## Calculated values of ionisation energy, surface energy and electron affinity for films with (001) faces

The following table reports calculated ionisation energy, surface energy and electron affinity for 13 films with (001) faces, obtained with PBEsol in GPAW.

```
crystal,crystal structure,film,ionisation energy (eV),surface energy (J/m²),electron affinity (eV)
ZnSb2O6(001),P4_2/mnm,4.7 Å,7.108,2.2,6.10
SiGeO4(001),P-42_1m,5.6 Å,8.059,1.3,5.24
In2O3(001),C2/c,5.3 Å,6.766,0.7,5.19
SnSiO4(001),P-42_1m,11.9 Å,5.273,2.5,5.18
LaBiO4(001),C2/c,8.3 Å,5.806,1.0,5.06
SiO2(001),P4_32_12,9.1 Å,7.825,2.0,4.71
AgCl(001),rock salt,16.3 Å,5.360,0.2,4.55
TiO2(001),Pbcn,4.9 Å,7.008,1.0,4.48
BaTiS4(001),C2/c,11.1 Å,5.199,0.4,4.02
HfO2(001),Pbca,15.1 Å,7.229,1.9,3.96
PbSe(001),rock salt,18.5 Å,4.444,0.2,3.81
BaO2(001),I4/mmm,6.8 Å,4.376,0.3,2.12
LiCl(001),rock salt,12.8 Å,7.043,0.2,1.13
```

The mean surface energy is 1.4 J/m² among the 9 crystals that contain oxygen and 0.2 J/m² among the remaining ones. A higher surface energy is, for most of the crystals, accompanied by a larger electron affinity. Comparing HfO2(001) and In2O3(001) shows a deviation from this behaviour, since HfO2(001) combines a higher surface energy (1.9 J/m² against 0.7 J/m²) with an electron affinity that is smaller (3.96 eV against 5.19 eV).